**Computed volume per atom and c-axis phonon-limited resistivity at 300 K for crystals that contain scandium**

The table lists volume per atom and c-axis phonon-limited resistivity at 300 K for 11 crystals that contain scandium, all calculated with r2SCAN in the unnamed plane-wave code.

\begin{tabular}{lrr}
\hline
crystal & volume per atom (Å³) & c-axis phonon-limited resistivity at 300 K (μΩ cm) \\
\hline
Sc2AsO (R-3m) & 15.42 & 73 \\
ScTi5 (P-62m) & 18.29 & 69 \\
ScP (P6\_3/mmc) & 19.14 & 33 \\
Sc2PSe (R-3m) & 19.61 & 27 \\
Sc2AsSe (R-3m) & 20.51 & 22 \\
Sc2AsS (R-3m) & 19.13 & 17 \\
ScTiN2 (R-3m) & 10.30 & 15 \\
ScZrN2 (R-3m) & 11.71 & 14 \\
ScHfN2 (R-3m) & 11.47 & 11 \\
ScZrN2 (P4/mmm) & 11.69 & 10 \\
ScB2 (P6/mmm) & 10.05 & 9 \\
\hline
\end{tabular}

With 73 μΩ cm, Sc2AsO has the highest c-axis phonon-limited resistivity at 300 K in the table, while ScB2 has the lowest, 9 μΩ cm. As a rule, a higher c-axis phonon-limited resistivity at 300 K goes with a larger volume per atom in this table. Against the trend, the volume per atom of Sc2AsO (15.42 Å³) is smaller than that of Sc2AsSe (20.51 Å³), even though the c-axis phonon-limited resistivity at 300 K of Sc2AsO is higher, 73 μΩ cm against 22 μΩ cm. For the 4 crystals that contain nitrogen, the mean c-axis phonon-limited resistivity at 300 K comes to 12 μΩ cm. The other crystals give a mean of 36 μΩ cm.